Elastic constant C12, Poisson's ratio, elastic constant C13 and maximum zone-centre phonon frequency without LO shift of crystals of space group R3

In this section we look at 10 crystals of space group R3, whose elastic constant C12, Poisson's ratio, elastic constant C13 and maximum zone-centre phonon frequency without LO shift were calculated with MACE-MPA-0 in MACE and are given in the table below.

| crystal | C12 (GPa) | Poisson's ratio | C13 (GPa) | max. phonon at Γ, no LO shift (cm⁻¹) |
|---|---|---|---|---|
| GaIn6Sb7 | 29.4 | 0.307 | 23.9 | 193 |
| Cr2AlSbSe6 | 27.6 | 0.267 | 24.5 | 258 |
| GaIn6P7 | 49.6 | 0.311 | 42.6 | 325 |
| InCuSn2O6 | 121.7 | 0.320 | 65.1 | 565 |
| Cd2SiSnO6 | 130.6 | 0.339 | 69.8 | 652 |
| LaSc3O6 | 125.0 | 0.293 | 81.0 | 619 |
| LaAl2Ga5O12 | 158.7 | 0.324 | 102.2 | 729 |
| Sc2FeBiO6 | 135.3 | 0.335 | 104.5 | 595 |
| YAl2Ga5O12 | 163.6 | 0.312 | 108.1 | 688 |
| ScAl2Ga5O12 | 161.4 | 0.301 | 117.1 | 684 |

On the whole, crystals with a higher elastic constant C13 also tend to have a higher elastic constant C12, although the trend is not without exceptions. Looking closely, Cr2AlSbSe6 and GaIn6Sb7 do not fit the pattern. The elastic constant C13 is 24.5 GPa for Cr2AlSbSe6 and 23.9 GPa for GaIn6Sb7, while the elastic constant C12 is 27.6 GPa for Cr2AlSbSe6 and 29.4 GPa for GaIn6Sb7, so the elastic constant C12 of Cr2AlSbSe6 is lower. Splitting the table into the 7 crystals that contain oxygen and those that do not, we find mean values of the elastic constant C13 of 92.5 GPa and 30.3 GPa respectively. In the table, ScAl2Ga5O12 has the highest elastic constant C13 and GaIn6Sb7 the lowest, with values of 117.1 GPa and 23.9 GPa respectively.